Values of band gap and lattice parameter a in crystals with the rock-salt structure

The band gap and lattice parameter a in this table rest on calculations with vdW-DF in SIESTA and cover 8 crystals with the rock-salt structure. The formula of each crystal fixes its mean atomic mass, so this column is not a calculated result.

```
crystal  band gap (eV)  mean atomic mass (u)   a (Å)
MgO               4.39                  20.2  4.3063
MgSe              1.93                  51.6  5.6112
ZnO               0.96                  40.7  4.3802
ScN               0.15                  29.5  4.5577
ZrN               0.00                  52.6  4.6452
HfN               0.00                  96.2  4.5932
FeS               0.00                  44.0  4.9981
FeSe              0.00                  67.4  5.3457
```

The table shows a tendency for the band gap to be smaller when the mean atomic mass is higher. One exception involves MgSe and ScN. The mean atomic mass of MgSe (51.6 u) exceeds that of ScN (29.5 u), while its band gap (1.93 eV) is larger than that of ScN (0.15 eV).